# Films that contain arsenic and their calculated electron affinity, ionisation energy and minimum direct gap

Here are 12 films that contain arsenic with their electron affinity, ionisation energy and minimum direct gap. Every value comes from an AM05 calculation in SIESTA. We used structures already relaxed with PBE and did not relax them again.

| crystal | crystal structure | film | electron affinity (eV) | ionisation energy (eV) | minimum direct gap (eV) |
|---|---|---|---|---|---|
| GaInAsP(010) | Pmc2_1 | 14.3 Å | 3.91 | 4.742 | 0.84 |
| LiBeAs(100) | P4/nmm | 11.3 Å | 2.92 | 4.135 | 1.76 |
| AlGa4As5(010) | Cm | 4.1 Å | 3.43 | 5.199 | 1.89 |
| Ga5SbAs4(11-20) | R3m | 4.1 Å | 3.53 | 5.031 | 1.76 |
| In3As2P(11-20) | P3m1 | 4.3 Å | 3.38 | 5.148 | 1.88 |
| Ga2InSbAs2(11-20) | P3m1 | 6.4 Å | 4.34 | 4.797 | 0.67 |
| Al3AsP2(11-20) | P3m1 | 7.9 Å | 4.13 | 5.382 | 1.40 |
| In5AsP4(11-20) | R3m | 4.2 Å | 3.32 | 5.213 | 2.06 |
| Al2BiAs(11-20) | P3m1 | 6.4 Å | 4.19 | 4.498 | 0.60 |
| Al5As3P2(11-20) | R3m | 8.0 Å | 4.14 | 5.351 | 1.44 |
| Ga3AlAs4(010) | Cm | 4.1 Å | 3.42 | 5.216 | 1.90 |
| Ga3SbAs2(010) | Imm2 | 18.8 Å | 4.06 | 4.488 | 0.43 |

As the minimum direct gap goes up, the electron affinity mostly goes down. Ga3AlAs4(010) breaks this: its minimum direct gap is larger than that of LiBeAs(100), 1.90 eV against 1.76 eV, yet its electron affinity is larger, 3.42 eV against 2.92 eV. Ga2InSbAs2(11-20) has the largest electron affinity in the table, 4.34 eV, while LiBeAs(100) has the smallest, 2.92 eV.